Poisson's ratio, Young's modulus, band gap and Debye temperature for a set of crystals of space group P31m that contain nitrogen

This entry records calculated Poisson's ratio, Young's modulus, band gap and Debye temperature for 7 crystals of space group P31m that contain nitrogen. All values were obtained with PBEsol as implemented in VASP 6.6.1.

```
crystal,Poisson's ratio,Young's modulus (GPa),band gap (eV),elastic Debye temperature (K)
AlGa2B3N6,0.2612,355.37,3.682,896
Al5BN6,0.2480,335.59,4.444,991
AlIn2Si3C3N3,0.2457,281.76,2.268,696
Al2InB3N6,0.3143,253.24,3.077,749
Sc5AlN6,0.3201,184.91,0.583,625
Ga6As5N,0.2576,115.88,0.000,351
In6As5N,0.3144,70.82,0.000,243
```

Crystals with a larger band gap tend to have a higher Debye temperature as well. The 3 crystals that contain boron have a mean band gap of 3.734 eV, the remaining ones a mean of 0.713 eV.